The density of states near the Fermi level and defect formation energy of 6 point defects in crystals that contain tantalum appear in the table that follows. They come from calculations with r2SCAN, carried out in VASP.

| crystal | crystal structure | defect | DOS within 0.4 eV of the Fermi level (states/eV per atom) | defect formation energy (eV) |
|---|---|---|---|---|
| Ta3Nb2CN4 | P3m1 | N-on-C antisite, cell of 40 atoms | 0.264 | -2.116 |
| TaNb2Al12Mo | Pmmm | Mo-on-Nb antisite, cell of 32 atoms | 0.312 | 0.787 |
| TaWN2 | Pmm2 | W-on-Ta antisite, cell of 32 atoms | 0.388 | 2.391 |
| Ta2WMoP4 | Amm2 | P vacancy (next to 1 Mo, 4 Ta and 1 W), cell of 23 atoms | 0.429 | 3.877 |
| TaNbP2 | Cm | P vacancy (site 6 of 6), cell of 35 atoms | 0.274 | 4.401 |
| ZrTa5C6 | P-3m1 | Ta vacancy (site 1 of 3), cell of 47 atoms | 0.248 | 5.276 |

Setting the density of states near the Fermi level against the defect formation energy, we find no consistent pattern in these crystals. No crystal in the table exceeds the density of states near the Fermi level of the P vacancy in Ta2WMoP4, which is 0.429 states/eV per atom, and none falls below that of the Ta vacancy in ZrTa5C6, which is 0.248 states/eV per atom. If we group together the 3 crystals that contain niobium, their densities of states near the Fermi level average 0.283 states/eV per atom. The other crystals average 0.355 states/eV per atom. We treat the defects as neutral and quote their energies for exchange of atoms with the pure elements.